## A table of crystals that contain indium with their band gaps

For 17 crystals that contain indium, the band gaps were calculated with HSEsol, using VASP, and are collected in the table that follows. It should be mentioned that the crystal structures had been relaxed with r2SCAN before these values were calculated. The mean atomic mass requires no calculation of the kind described above, since it is fixed by the formula.

```
crystal             mean atomic mass (u)  band gap (eV)
ScAl2InS6 (Cm)                        41          2.384
AlIn3N4 (P-43m)                       53          1.495
Ga2In2AsP3 (Amm2)                     67          1.351
AlInAsP (P3m1)                        62          1.403
InCdSbS (R3m)                         95          0.150
Sc2GaInS6 (R3)                        47          2.448
AlGa2InP4 (Amm2)                      51          1.801
AlGa6InSb8 (F-43m)                    96          0.708
ScInN2 (P-3m1)                        47          1.690
In2SiGeO7 (Cm)                        40          4.146
LiInO2 (R-3m)                         38          3.236
Ga5InN6 (P2/m)                        46          1.142
Al5InAs5P (Pm)                        55          1.756
In5SbAs4 (R3m)                       100          0.000
Ba2VInO6 (Fm-3m)                      54          3.058
Ga3InAs4 (P-43m)                      78          0.854
YSc3In4N8 (P3m1)                      50          1.874
```

Among these crystals, In2SiGeO7 has the largest band gap and In5SbAs4 the smallest. The mean atomic mass and the band gap tend to move in opposite directions: where the mean atomic mass is higher, the band gap is mostly smaller. The tendency does not hold in every case. Compare Ba2VInO6 and Ga5InN6: the former has the higher mean atomic mass (54 u against 46 u), but its band gap is larger (3.058 eV against 1.142 eV). The 3 crystals that contain oxygen have a mean band gap of 3.480 eV, the others one of 1.361 eV. Calculations such as these cannot tell us whether every crystal listed can actually be made, and some are known only on paper.